Computed densities for crystals of space group Im-3m

The densities in this table rest on calculations with PBE in VASP and cover 8 crystals of space group Im-3m. The formula of each crystal fixes its mean atomic mass, so this column is not a calculated result.

| crystal | density (g/cm³) | mean atomic mass (u) |
|---|---|---|
| GaIr4 | 16.01 | 167.7 |
| WTe4 | 7.75 | 138.8 |
| Zn3Se | 5.71 | 68.8 |
| Al4Cu | 3.09 | 34.3 |
| Si6Sn | 2.25 | 41.0 |
| Zr3Al | 5.41 | 75.2 |
| CuGe6 | 4.65 | 71.3 |
| SiTe3 | 5.79 | 102.7 |

Of all entries, GaIr4 has the highest density (16.01 g/cm³) and Si6Sn the lowest density (2.25 g/cm³). The table shows a tendency for the density to be higher when the mean atomic mass is higher.

One exception involves Si6Sn and Al4Cu. The mean atomic mass of Si6Sn (41.0 u) exceeds that of Al4Cu (34.3 u), while its density (2.25 g/cm³) is lower than that of Al4Cu (3.09 g/cm³). The atoms of Si6Sn weigh more on average than those of Al4Cu, but they also occupy more space (30.31 Å³ against 18.45 Å³ per atom). This makes Si6Sn the less dense crystal.